## Results for crystals that contain barium, effective hole mass, effective electron mass and band gap

The table below lists the effective hole mass, effective electron mass and band gap of 8 crystals that contain barium, all calculated with PBE in VASP. Keep in mind that PBE tends to give band gaps smaller than those measured.

| crystal | structure | hole mass (mₑ) | electron mass (mₑ) | band gap (eV) |
|---|---|---|---|---|
| Ba3Mg2ZnB3O9F3 | R3 | 2.333 | 0.50 | 3.9 |
| Ba2ZnCdSe2O2 | Pm | 0.529 | 0.28 | 0.5 |
| Ba2Li2AsP | Pmm2 | 0.175 | 0.15 | 0.6 |
| Ba4SnPbO8 | P2/m | 1.759 | 0.50 | 1.4 |
| Ba2ScTaO6 | Fm-3m | 1.327 | 0.58 | 3.0 |
| BaCaCl2F2 | R-3m | 4.445 | 1.01 | 3.2 |
| Ba4TeSe3 | Pm-3m | 0.449 | 0.41 | 1.9 |
| Ba4HCl4F3 | I-42m | 7.001 | 0.57 | 4.3 |

Looking at the band gap, the extremes are Ba4HCl4F3 at 4.3 eV and Ba2ZnCdSe2O2 at 0.5 eV. Crystals with a larger effective hole mass tend to have a larger band gap as well, though the trend is not strict. One pair that goes against the trend is Ba2ZnCdSe2O2 and Ba2Li2AsP. The effective hole mass is 0.529 mₑ for Ba2ZnCdSe2O2 and 0.175 mₑ for Ba2Li2AsP, while the band gap is 0.5 eV and 0.6 eV, so the band gap of Ba2ZnCdSe2O2 is smaller despite its larger effective hole mass.